# Table of refractive index, volume per atom and static permittivity for crystals that contain fluorine

The table below lists 13 crystals that contain fluorine with their refractive index, volume per atom and static permittivity, all calculated with LDA in Quantum ESPRESSO.

| crystal | long-wavelength refractive index | volume per atom (Å³) | static relative permittivity |
|---|---|---|---|
| CsBr2F (P4/mmm) | 1.96 | 29.9 | 35.96 |
| CaClF (half-Heusler) | 1.70 | 18.2 | 13.98 |
| BaClF (half-Heusler) | 1.67 | 25.2 | 12.99 |
| Cs2YAgF6 (Fm-3m) | 1.63 | 18.0 | 12.98 |
| BaCaCl2F2 (P4mm) | 1.80 | 18.8 | 11.14 |
| CaClF (P4/nmm) | 1.80 | 15.8 | 9.38 |
| CaHF (half-Heusler) | 1.73 | 12.4 | 8.17 |
| SrHF (half-Heusler) | 1.70 | 15.2 | 7.69 |
| CsBiF6 (R-3) | 1.61 | 16.6 | 5.45 |
| KHF2 (I4/mcm) | 1.42 | 12.1 | 5.18 |
| LiF (wurtzite) | 1.39 | 9.2 | 4.16 |
| LiF (zinc blende) | 1.39 | 9.3 | 4.06 |
| H4NF (P6_3mc) | 1.36 | 9.6 | 3.84 |

The volume per atom ranges from 9.2 Å³ for LiF (wurtzite) up to 29.9 Å³ for CsBr2F. There is a tendency for the volume per atom to be larger where the static permittivity is higher.

CaHF has a higher static permittivity than CsBiF6 (8.17 vs. 5.45), yet the volume per atom of CaHF is smaller: 12.4 Å³ vs. 16.6 Å³. Split the table into the 3 crystals that contain caesium and the others: the mean volume per atom is 21.5 Å³ for the first group and 14.6 Å³ for the second.